Computed maximum shift of a host atom, density of states near the Fermi level and outward shift of the neighbours for point defects in crystals that contain silicon

This table gathers maximum shift of a host atom, density of states near the Fermi level and outward shift of the neighbours for 9 point defects in crystals that contain silicon. All of them came from r2SCAN calculations run in VASP.

| crystal | crystal structure | defect | max. shift of a host atom (Å) | DOS within 0.4 eV of the Fermi level (states/eV per atom) | mean outward shift of neighbours (Å) |
|---|---|---|---|---|---|
| Si5Ge2SnC4 | Cm | Ge vacancy (next to 4 Si), cell of 23 atoms | 0.8 | 0.1 | −0.3 |
| Si5C | P-6m2 | Si vacancy (site 4 of 5), cell of 35 atoms | 0.4 | 0.2 | −0.4 |
| Si4GeC3 | P-43m | Si-on-C antisite, cell of 64 atoms | 0.3 | 0.1 | 0.3 |
| Si7C | P-4m2 | Si-on-C antisite, cell of 32 atoms | 0.3 | 0.0 | 0.3 |
| ZrPtSi2 | Pmc2_1 | Pt vacancy, cell of 31 atoms | 0.2 | 0.5 | 0.0 |
| W3MoSi7Ge | Pmm2 | Si vacancy (site 4 of 5), cell of 23 atoms | 0.1 | 0.3 | 0.0 |
| NbSi2 | P6_222 | Nb-on-Si antisite, cell of 27 atoms | 0.1 | 0.3 | 0.0 |
| Si3Ge | R-3m | Ge vacancy, cell of 31 atoms | 0.1 | 0.5 | 0.1 |
| MgIr2Si | Heusler | Ir-on-Mg antisite, cell of 32 atoms | 0.0 | 0.4 | 0.0 |

The density of states near the Fermi level and the maximum shift of a host atom tended to move in opposite directions in this table. The tendency did not hold for the Pt vacancy in ZrPtSi2 and the Si vacancy in W3MoSi7Ge. Although the Pt vacancy in ZrPtSi2 had the higher density of states near the Fermi level, 0.5 states/eV per atom against 0.3 states/eV per atom, its maximum shift of a host atom was larger (0.2 Å against 0.1 Å). Averaged over the 4 crystals that contain carbon, the maximum shift of a host atom came to 0.5 Å. For the others it was 0.1 Å.